Calculated mean nearest-neighbour distance, density of states at the Fermi level and Poisson's ratio of elemental crystals

The following table holds the mean nearest-neighbour distance, density of states at the Fermi level and Poisson's ratio of 11 elemental crystals. All values come from calculations with PBEsol in VASP 6.6.1.

```
crystal	structure	mean nearest-neighbour distance (Å)	DOS at the Fermi level (states/eV per atom)	Poisson's ratio
Sn	diamond	2.8306	0.06	0.28
Ag	fcc	2.8656	0.26	0.37
Mo	bcc	2.7124	0.59	0.31
Fe	bcc	2.4137	0.94	0.30
Sn	P6_3/mmc	2.8256	0.03	0.28
Mn	bcc	2.3801	2.14	0.40
Sb	Pm-3m	3.0634	0.47	0.34
Ta	bcc	2.8413	1.27	0.35
Ge	Pm-3m	2.6663	0.47	0.35
Nb	bcc	2.8318	1.46	0.42
Pd	fcc	2.7384	2.43	0.38
```

The density of states at the Fermi level and the Poisson's ratio tend to move together: where the density of states at the Fermi level is higher, the Poisson's ratio is usually higher too. Fe departs from this tendency. Its density of states at the Fermi level is higher than that of Ag (0.94 states/eV per atom against 0.26 states/eV per atom), but its Poisson's ratio is lower (0.30 against 0.37).